### Volume per atom, formation energy, bulk modulus and minimum optical phonon frequency in crystals of space group R3m

For 17 crystals of space group R3m I computed the volume per atom, formation energy, bulk modulus and minimum optical phonon frequency using MACE-MPA-0 as implemented in MACE. The values are collected below.

```
crystal	volume per atom (Å³)	formation energy (eV/atom)	bulk modulus (GPa)	min. optical phonon at Γ (cm⁻¹)
Pb4TeSeS2	29.944	-0.51	44	10.33
In5Sb3AsP	32.807	-0.13	45	26.05
In2SbP	31.203	-0.12	48	42.99
MgHg4S5	26.319	-0.39	49	20.82
Zn3Cd2Se2S3	24.002	-0.70	55	30.26
ZnSnTeC	21.573	0.44	57	48.49
Li4HgRh2Pb	16.301	-0.27	66	43.44
Zn5SeS4	20.881	-0.79	67	43.28
LaLuBiP	28.359	-1.20	67	88.41
Al8As4P3N	20.334	-0.54	87	71.59
Mn2CoNiSb2	17.044	-0.20	109	90.04
MgZn2Cu2O5	12.152	-1.38	122	45.10
HfTiNb2Si4	17.086	-0.38	122	89.90
AlGa4N5	11.471	-0.71	157	84.24
TiCrC	10.963	-0.36	161	200.28
CoNiRu2Si8	14.158	-0.36	166	56.10
TaWSiC	13.365	-0.17	167	89.56
```

TiCrC has the highest minimum optical phonon frequency in the table, 200.28 cm⁻¹, and Pb4TeSeS2 the lowest, 10.33 cm⁻¹. Crystals with a higher minimum optical phonon frequency mostly have a higher bulk modulus as well, though not without exceptions. Mn2CoNiSb2 does not fit this: its minimum optical phonon frequency is higher than that of CoNiRu2Si8 (90.04 cm⁻¹ against 56.10 cm⁻¹), yet its bulk modulus is lower (109 GPa against 166 GPa).